The values in the table below are the change in volume per atom and distance to the site's neighbours of 16 sulfur-doped crystals, calculated with PBEsol using VASP 6.6.1.

| crystal | crystal structure | defect | change in volume (%) | mean distance to neighbours (Å) |
|---|---|---|---|---|
| Si5GeN8 | I-4 | S-doped, cell of 28 atoms | 4.697 | 2.198 |
| Ge3N4 | P6_3/m | S-doped, cell of 28 atoms | 5.500 | 2.250 |
| SiC | P6_3mc | S-doped, cell of 32 atoms | 3.476 | 2.278 |
| TiN | I4/mmm | S-doped, −0.75% biaxial strain in the (001) plane, cell of 32 atoms | 1.726 | 2.280 |
| LiF | wurtzite | S-doped, cell of 36 atoms | 4.915 | 2.336 |
| Zr2N | P4_2/mnm | S-doped, cell of 24 atoms | 3.557 | 2.423 |
| Al3As2P | P3m1 | S-doped, cell of 24 atoms | -0.388 | 2.459 |
| Al4SbP3 | R3m | S-doped, cell of 32 atoms | -0.321 | 2.461 |
| Al4InSb5 | R3m | S-doped, cell of 30 atoms | -1.599 | 2.509 |
| ZrOsP | P-62m | S-doped, cell of 27 atoms | 0.171 | 2.561 |
| Cd3HgTe4 | P-43m | S-doped, cell of 32 atoms | -1.869 | 2.577 |
| GaInSb2 | P3m1 | S-doped, cell of 36 atoms | -0.988 | 2.600 |
| In3AsP2 | I-4m2 | S-doped, cell of 30 atoms | 0.394 | 2.629 |
| Ca3PCl3 | Pm-3m | S-doped, cell of 28 atoms | -1.294 | 2.838 |
| KCl | CsCl type | S-doped, cell of 32 atoms | 0.430 | 3.261 |
| K3Bi | P6_3/mmc | S-doped, cell of 24 atoms | -1.308 | 3.800 |

S-doped K3Bi comes out with the largest distance to the site's neighbours in the table (3.800 Å), and S-doped Si5GeN8 with the smallest distance to the site's neighbours (2.198 Å). The change in volume per atom and the distance to the site's neighbours broadly run against each other here, so that a larger change in volume per atom usually comes with a smaller distance to the site's neighbours. Not every pair fits, though. S-doped KCl has a change in volume per atom of 0.430 % and S-doped Al4InSb5 one of -1.599 %, so S-doped KCl is the one with the larger change in volume per atom, and still its distance to the site's neighbours of 3.261 Å is larger than the 2.509 Å of S-doped Al4InSb5. A similar change in volume per atom does not guarantee a similar distance to the site's neighbours: S-doped Ca3PCl3 and S-doped K3Bi have changes in volume per atom of -1.294 % and -1.308 % but distances to the site's neighbours of 2.838 Å and 3.800 Å. If you separate out the 4 crystals that contain nitrogen, their mean distance to the site's neighbours is 2.288 Å, against 2.692 Å for the remaining ones.